For each of 12 films that contain antimony, the table gives the minimum direct gap, electron affinity and ionisation energy as calculated with PBE0@PBE in GPAW. The structures used had previously been relaxed with LDA.

| crystal | crystal structure | film | minimum direct gap (eV) | electron affinity (eV) | ionisation energy (eV) |
|---|---|---|---|---|---|
| IrSbS(100) | Pmn2_1 | 3.8 Å | 1.5 | 4.2 | 5.624 |
| SrLiSb(010) | Pnma | 9.5 Å | 2.3 | 1.5 | 3.765 |
| In2SbAs(110) | – | 9 Å, As at the surface | 1.8 | 3.6 | 5.353 |
| In5Sb3P2(110) | – | 11 Å, P at the surface | 1.4 | 3.9 | 5.377 |
| AlGaSbAs(11-20) | R3m | 8.3 Å | 2.4 | 3.5 | 5.535 |
| B3SbAsP(11-20) | P3m1 | 6.8 Å | 1.9 | 4.1 | 5.696 |
| In5Sb3As2(110) | – | 11 Å, As at the surface | 1.6 | 3.7 | 5.253 |
| GaSb(110) | zinc blende | 17.1 Å | 1.9 | 3.4 | 5.055 |
| Al3GaSbAs3(010) | Cm | 10.2 Å | 2.2 | 3.9 | 5.784 |
| Al3Sb2As(010) | Imm2 | 6.3 Å | 1.5 | 4.5 | 5.816 |
| In5Bi2Sb3(110) | – | 11 Å, Bi at the surface | 1.7 | 3.1 | 4.760 |
| InSb(110) | – | 9 Å, Sb at the surface | 2.1 | 3.2 | 5.164 |

The ionisation energy ranges from 3.765 eV for SrLiSb(010) to 5.816 eV for Al3Sb2As(010). There is a general tendency for a higher ionisation energy to be accompanied by a larger electron affinity. One departure from the tendency involves AlGaSbAs(11-20) and In5Sb3As2(110). Although AlGaSbAs(11-20) has the higher ionisation energy of the two, at 5.535 eV against 5.253 eV, its electron affinity of 3.5 eV is smaller than the 3.7 eV of In5Sb3As2(110). Averaged over the 6 crystals that contain arsenic, the ionisation energy is 5.573 eV. For the others the mean is 4.957 eV.